Using UPET with PET-MAD-S 1.6, we calculated the density and volume per atom for 18 crystals of four elements. The table shows what came out. Note for the mean atomic mass: it comes from the formula alone, not from the calculations.

```
crystal             mean atomic mass (u)  density (g/cm³)  volume per atom (Å³)
ZrHfTi2W8 (P3m1)                  153.01             14.3                 17.74
KYPt2Sb2 (Pmm2)                   126.95              8.7                 24.13
Pt2Te2SeS (Pm)                    126.07              8.9                 23.47
SnBi2Te2S2 (I-4m2)                122.28              6.8                 29.79
Cd3Pb3Se4S2 (P4mm)                111.57              7.2                 25.59
TiAlRuW (F-43m)                    89.94             10.1                 14.85
Pd5Pt3Si7Ge (Pm)                   86.66              9.6                 15.04
TiTaSiGe (Cm)                      82.38              8.6                 15.91
ZnBeTeSe (R3m)                     70.24              5.2                 22.64
Zr2HfTiSi4 (Pmm2)                  65.14              6.2                 17.33
Al6Ni3PtRh2 (Pmm2)                 61.57              8.0                 12.83
PbBIF4 (F-43m)                     60.13              5.8                 17.19
Ba2HfTiO6 (P4/mmm)                 59.70              7.3                 13.65
Ti2Fe4SnC (P4/mmm)                 56.23              8.0                 11.67
Al5SbAs2P2 (P1)                    46.85              3.4                 23.10
Sr2TiSnO6 (Fm-3m)                  43.78              5.7                 12.67
Zr2TaSi3C6 (P3m1)                  43.31              5.6                 12.95
ZnCdC2N4 (R-3m)                    32.23              4.5                 11.81
```

As a rule of thumb for this table, the mean atomic mass is higher in crystals whose volume per atom is larger. The tendency does not hold everywhere. Compare Al5SbAs2P2 and TiAlRuW: the volume per atom is 23.10 Å³ for Al5SbAs2P2 and 14.85 Å³ for TiAlRuW, while the mean atomic mass is 46.85 u for Al5SbAs2P2 and 89.94 u for TiAlRuW, so the mean atomic mass of Al5SbAs2P2 is lower. A similar exception appears for Cd3Pb3Se4S2 and ZrHfTi2W8. Here the volume per atom of Cd3Pb3Se4S2 is larger, 25.59 Å³ against 17.74 Å³ for ZrHfTi2W8, but the mean atomic mass of Cd3Pb3Se4S2 is lower: 111.57 u compared with 153.01 u. Pt2Te2SeS (23.47 Å³) and Al5SbAs2P2 (23.10 Å³) match closely in volume per atom. In mean atomic mass they are clearly apart, with 126.07 u and 46.85 u. Among the crystals that contain sulfur, 3 in all, the mean volume per atom is 26.28 Å³, while the remaining crystals average 16.23 Å³.